The change in volume per atom, distance to the site's neighbours and substitution energy of gold-doped crystals

Below are 8 gold-doped crystals with their change in volume per atom, distance to the site's neighbours and substitution energy. Every value comes from a PBEsol calculation in the unnamed code.

```
crystal    crystal structure                      defect  change in volume (%)  mean distance to neighbours (Å)  substitution energy (eV)
InAg3             Cu3Au type  Au-doped, cell of 32 atoms                  0.05                             2.93                    -0.216
Pd                       fcc  Au-doped, cell of 27 atoms                  0.62                             2.76                    -0.150
CaPd5                 P6/mmm  Au-doped, cell of 36 atoms                  0.51                             2.69                    -0.215
Ti2AlPt2P                R3m  Au-doped, cell of 24 atoms                  1.15                             2.61                     2.246
CoSi2               fluorite  Au-doped, cell of 24 atoms                  3.84                             2.50                     1.955
CaCdGeP2              P6_3mc  Au-doped, cell of 30 atoms                 -1.05                             2.44                     0.315
ZnS                      R3m  Au-doped, cell of 30 atoms                  0.75                             2.43                     2.658
Mg2Pd3O8              P6_3mc  Au-doped, cell of 26 atoms                  1.33                             2.11                     1.792
```

Au-doped ZnS has the highest substitution energy in the table, 2.658 eV, and Au-doped InAg3 has the lowest, at -0.216 eV. There is a tendency for the distance to the site's neighbours to be smaller in crystals whose substitution energy is higher. Au-doped Ti2AlPt2P and Au-doped CaCdGeP2 go against the tendency. With 2.246 eV against 0.315 eV, the substitution energy of Au-doped Ti2AlPt2P is higher, while its distance to the site's neighbours, 2.61 Å, is larger than that of Au-doped CaCdGeP2, 2.44 Å. Defect energies here are for neutral defects, with atoms exchanged against the pure elements.